This table collects calculated mean nearest-neighbour distance, minimum direct gap and density for 11 crystals of space group Cc. The calculations used PBE and were carried out in VASP.

```
crystal    mean nearest-neighbour distance (Å)  minimum direct gap (eV)  density (g/cm³)
AsPO5                                    1.593                    2.712             2.92
SiGeSnS6                                 2.215                    1.872             2.95
Mg2SiGeO6                                1.757                    3.598             3.47
Ge2CSO                                   1.920                    1.627             3.75
SiGeSnSe6                                2.372                    1.219             4.27
Ti2N2O                                   1.888                    1.457             4.36
SiGeSnO6                                 1.735                    2.467             4.42
Ga3P2N                                   2.123                    0.896             4.55
AlIn2As3                                 2.546                    0.186             4.87
SiGeSnTe6                                2.661                    0.473             5.41
Cu2SnO3                                  1.944                    0.351             5.52
```

In general, a higher density goes with a smaller minimum direct gap in this table. One exception is SiGeSnO6 compared with Ge2CSO. Its density of 4.42 g/cm³ exceeds the 3.75 g/cm³ of Ge2CSO, while its minimum direct gap of 2.467 eV is larger than the 1.627 eV of Ge2CSO. The minimum direct gap ranges from 0.186 eV for AlIn2As3 to 3.598 eV for Mg2SiGeO6.

Measured volumes are usually slightly smaller than those from PBE. The calculated densities are therefore slightly too low. Some of these crystals exist only on paper. Calculations of this kind do not tell whether all of them can be made.